# Overview of change in volume per atom and distance to the site's neighbours for point defects in crystals that contain niobium

I've put the change in volume per atom and distance to the site's neighbours of 8 point defects in crystals that contain niobium into the table below. The figures come from PBEsol calculations run in VASP.

| crystal | crystal structure | defect | change in volume (%) | mean distance to neighbours (Å) |
|---|---|---|---|---|
| Nb4InC3 | P6_3/mmc | 4.17% Zr | 0.47 | 2.275 |
| TiNbAlC | P-3m1 | 25% V | -2.40 | 2.034 |
| TiNbSi4 | Pmma | 6.25% Ga | 0.54 | 2.745 |
| HfNb5N6 | P-6m2 | 5.56% O | 0.14 | 2.242 |
| TaNbP2 | C2 | 16.7% Ti | -0.31 | 2.497 |
| NaLiNb2O6 | R3 | 8.33% F | 0.86 | 2.160 |
| NbP2 | C2/m | Ti-doped, cell of 36 atoms | -0.48 | 2.557 |
| NbVO4 | P-42_1m | 12.5% H | 1.43 | 2.105 |

There is no obvious link between the change in volume per atom and the distance to the site's neighbours here. The distance to the site's neighbours is largest for TiNbSi4 with 6.25% Ga, at 2.745 Å, and smallest for TiNbAlC with 25% V, at 2.034 Å.